# Volume per atom and lattice parameter c computed for crystals of space group I-42d that contain tellurium

This table contains calculated values of the volume per atom and lattice parameter c for 15 crystals of space group I-42d that contain tellurium. The calculations were made with PET-MAD-S 1.6 in UPET.

| crystal | volume per atom (Å³) | c (Å) |
|---|---|---|
| NaGaTe2 | 33.8 | 10.5728 |
| InAuTe2 | 33.3 | 12.8681 |
| LiInTe2 | 33.1 | 12.6087 |
| YCuTe2 | 33.1 | 12.6039 |
| CaLa2Te4 | 32.7 | 9.7801 |
| La2CdTe4 | 32.5 | 10.1683 |
| ZnCdTe2 | 31.7 | 12.5289 |
| TlCuTe2 | 31.4 | 12.6170 |
| GaAgTe2 | 30.8 | 12.1332 |
| GaAuTe2 | 30.0 | 12.1553 |
| LiAlTe2 | 30.0 | 11.8316 |
| AlAuTe2 | 30.0 | 12.1281 |
| LiGaTe2 | 29.9 | 11.8389 |
| AlCuTe2 | 27.4 | 11.9940 |
| GaCuTe2 | 27.4 | 12.0270 |

The 3 crystals that contain aluminium have a mean volume per atom of 29.1 Å³, the others one of 31.6 Å³. No systematic connection between the volume per atom and the lattice parameter c can be made out from the values listed.